**Comparing formation energy and mean nearest-neighbour distance among crystals of three elements**

For 12 crystals of three elements, we collect here the formation energy and mean nearest-neighbour distance as calculated with PBE using VASP 6.6.1. The mean atomic mass is not a calculated result but follows directly from the chemical formula.

| crystal | structure | formation energy (eV/atom) | mean atomic mass (u) | mean nearest-neighbour distance (Å) |
|---|---|---|---|---|
| Si3CO8 | C2/m | −1.7306 | 18.69 | 1.654 |
| MoSe2O9 | Cmmm | −0.6451 | 33.16 | 1.841 |
| TiSi2C3 | P6_3mc | −0.1591 | 23.34 | 1.922 |
| HfWC2 | Fd-3m | −0.4951 | 96.59 | 2.229 |
| Fe3RuSi4 | R3 | −0.5166 | 47.62 | 2.303 |
| MnFe3Co2 | P4/mmm | 0.0103 | 56.72 | 2.452 |
| V2Se8I | I422 | −0.4546 | 78.23 | 2.485 |
| CoNi2Pt | R-3m | 0.0110 | 92.85 | 2.504 |
| In2SbP | Cm | −0.1432 | 95.59 | 2.656 |
| Na6CS | P-6m2 | 0.1292 | 22.75 | 2.670 |
| In3CuAu2 | P-3m1 | −0.1565 | 133.66 | 2.740 |
| Pt4Pb7Sb | R3 | −0.1760 | 196.04 | 2.761 |

The largest mean nearest-neighbour distance in the table belongs to Pt4Pb7Sb (2.761 Å), and the smallest to Si3CO8 (1.654 Å). The formation energy and the mean nearest-neighbour distance tend to rise together, with a higher formation energy generally accompanied by a larger mean nearest-neighbour distance. MnFe3Co2 does not fit this tendency: its formation energy is higher than that of Pt4Pb7Sb (0.0103 eV/atom against −0.1760 eV/atom), yet its mean nearest-neighbour distance is smaller (2.452 Å against 2.761 Å). The formation energy of TiSi2C3, −0.1591 eV/atom, is close to that of In3CuAu2, −0.1565 eV/atom. Their mean nearest-neighbour distance values, however, are clearly apart (1.922 Å for TiSi2C3 and 2.740 Å for In3CuAu2).